# The longitudinal speed of sound and Young's modulus of crystals with the antifluorite structure from calculation

The table lists the calculated longitudinal speed of sound and Young's modulus of 10 crystals with the antifluorite structure, obtained with LDA in GPAW 26.7.0.

| crystal | longitudinal speed of sound (km/s) | Young's modulus (GPa) |
|---|---|---|
| Al2Co | 6.891 | 146.14 |
| Na2Se | 4.252 | 41.88 |
| Al2Pt | 4.960 | 117.23 |
| Mg2Ge | 6.013 | 107.20 |
| Cu2Se | 3.911 | 10.50 |
| Li2Se | 5.025 | 68.56 |
| Be2Ge | 6.631 | 142.63 |
| Co2P | 7.530 | 321.45 |
| Cu2Ge | 4.508 | 60.72 |
| Ga2Pd | 4.299 | 61.51 |

Of all entries, Co2P has the highest longitudinal speed of sound and Cu2Se the lowest longitudinal speed of sound, with 7.530 km/s and 3.911 km/s. Crystals with a higher longitudinal speed of sound tend to have a higher Young's modulus. One exception is Mg2Ge, whose longitudinal speed of sound (6.013 km/s) is higher than that of Al2Pt (4.960 km/s) while its Young's modulus (107.20 GPa) is lower than that of Al2Pt (117.23 GPa). Crystals that contain selenium (3 in the table) average 4.396 km/s in longitudinal speed of sound, the others 5.833 km/s.